Films with (11-20) faces that contain sulfur and their calculated band gap, work function, density of states near the Fermi level and surface energy

For 7 films with (11-20) faces that contain sulfur, I calculated the band gap, work function, density of states near the Fermi level and surface energy with PBEsol, using VASP 6.6.1. The values are collected below.

| crystal | crystal structure | film | band gap (eV) | work function (eV) | DOS within 0.2 eV of the Fermi level (states/eV per atom) | surface energy (J/m²) |
|---|---|---|---|---|---|---|
| PdS(11-20) | NiAs type | 7.2 Å | 0.0 | 5.3 | 0.56 | 0.6 |
| CdCuS2(11-20) | P3m1 | 5.7 Å | 0.0 | 5.6 | 0.83 | 0.4 |
| NaMoSO(11-20) | R3m | 7.6 Å | 0.0 | 2.7 | 0.37 | 0.2 |
| LiNiSeS(11-20) | P3m1 | 3.5 Å | 0.0 | 5.4 | 0.63 | 0.5 |
| Zr2CS(11-20) | P6_3/mmc | 6.8 Å | 0.0 | 3.4 | 0.54 | 2.5 |
| CeTiS2(11-20) | R-3m | 3.7 Å | 0.0 | 3.0 | 3.13 | 1.1 |
| Ti2SeS(11-20) | P-6m2 | 11.5 Å | 0.0 | 3.8 | 0.79 | 1.3 |

The surface energy ranges from 0.2 J/m² for NaMoSO(11-20) to 2.5 J/m² for Zr2CS(11-20). In this set of crystals, the surface energy and the work function do not appear to be related in any clear way.